**Crystals that contain potassium: calculated longitudinal speed of sound, c-axis thermal expansion coefficient at 300 K and heat capacity at 300 K**

Using PET-OMAD-S as implemented in UPET, we computed the longitudinal speed of sound, c-axis thermal expansion coefficient at 300 K and heat capacity at 300 K of 10 crystals that contain potassium. The table below summarizes these values.

```
crystal,structure,longitudinal speed of sound (km/s),c-axis thermal expansion coefficient at 300 K (×10⁻⁶/K),isobaric heat capacity at 300 K (J/(K·mol of atoms))
KNbO2,P6_3/mmc,6.89,13.7,20
K4HgP2,R-3m,3.13,8.4,25
K2PtBr4,P4/mmm,2.21,122.8,26
K2PdBr4,P4/mmm,2.40,65.3,26
KInSe2,I4/mcm,2.86,4.1,25
KZnSb,P6_3/mmc,3.61,64.5,25
K4ZnP2,R-3m,3.76,15.0,25
KMgSb,P4/nmm,3.58,27.4,25
KNbO3,R3m,6.23,0.9,20
K4ZnAsP,R3m,3.42,8.3,25
```

The values of the longitudinal speed of sound span from 2.21 km/s, found for K2PtBr4, to 6.89 km/s, found for KNbO2. The heat capacity at 300 K and the longitudinal speed of sound largely run against each other, so a higher heat capacity at 300 K mostly comes with a lower longitudinal speed of sound.